The numbers in this table are calculated, not measured: effective electron mass and band gap for 14 crystals that contain zirconium, from WC runs in SIESTA 5.4.2. Before these calculations, all structures had been relaxed with PBE. The mean atomic mass is not a calculated result. It follows directly from the formula.

\begin{tabular}{lrrrr}
\hline
crystal & structure & electron mass (mₑ) & mean atomic mass (u) & band gap (eV) \\
\hline
ZrGeO4 & P-4m2 & 0.24 & 38.0 & 0.786 \\
Ba2ZrPbO6 & P4/mmm & 0.28 & 66.9 & 0.928 \\
ZrSnPb2O6 & P4/mmm & 0.31 & 72.0 & 2.031 \\
ZrHfGe2O8 & C2/m & 0.32 & 45.2 & 1.137 \\
ZrHfSn2O8 & C2/m & 0.32 & 52.9 & 1.804 \\
Ca2ZrSnO6 & Pmm2 & 0.40 & 38.6 & 2.182 \\
Ba2SrZr3O9 & P-3m1 & 0.49 & 52.0 & 3.029 \\
BaCaZr2O6 & P4/mmm & 0.49 & 45.6 & 3.068 \\
CaZrO3 & cubic perovskite & 0.50 & 35.9 & 3.156 \\
Sr2ZrTiO6 & P4/mmm & 0.59 & 41.0 & 2.239 \\
Ba4ZrHf2TiO12 & I4mm & 0.69 & 61.9 & 2.560 \\
Zr3HfO8 & Amm2 & 0.82 & 48.3 & 4.015 \\
ZrHfO4 & P-4m2 & 0.85 & 55.6 & 4.149 \\
ZrHf3O8 & P-1 & 0.88 & 62.9 & 4.294 \\
\hline
\end{tabular}

Of all crystals in the table, ZrHf3O8 has the largest effective electron mass (0.88 mₑ) and ZrGeO4 the smallest effective electron mass (0.24 mₑ). Roughly speaking, band gap follows effective electron mass: a larger effective electron mass mostly goes with a larger band gap. Compare Sr2ZrTiO6 with BaCaZr2O6: effective electron mass is 0.59 mₑ and 0.49 mₑ, band gap is 2.239 eV and 3.068 eV. So Sr2ZrTiO6 has the larger effective electron mass but the smaller band gap. Among the crystals, 6 contain hafnium. Their mean effective electron mass is 0.65 mₑ, against 0.41 mₑ for the remaining ones.